This table covers 7 crystals of space group R3m. Their minimum direct gaps were calculated in GPAW at the PBE+D3(BJ) level. Prior to these calculations, each structure was relaxed using PBE. The mean atomic mass column is taken from the formulas rather than computed.

```
crystal  mean atomic mass (u)  minimum direct gap (eV)
K4BeAsP                  38.8                    0.774
Mg2PBr                   39.9                    0.462
AlInP2                   50.9                    1.440
Ga2AsP                   61.3                    0.763
GaInP2                   61.6                    0.561
GaInAsP                  72.6                    0.183
GaAlSb2                  85.1                    0.179
```

In this set, the minimum direct gap is largest for AlInP2 (1.440 eV) and smallest for GaAlSb2 (0.179 eV). Broadly, a higher mean atomic mass goes with a smaller minimum direct gap in this set. Ga2AsP runs against this trend: its mean atomic mass is higher than that of Mg2PBr (61.3 u against 39.9 u), yet its minimum direct gap, at 0.763 eV, is larger than the 0.462 eV of Mg2PBr. Averaged over the 4 entries that contain gallium, the minimum direct gap is 0.421 eV. For the rest it is 0.892 eV.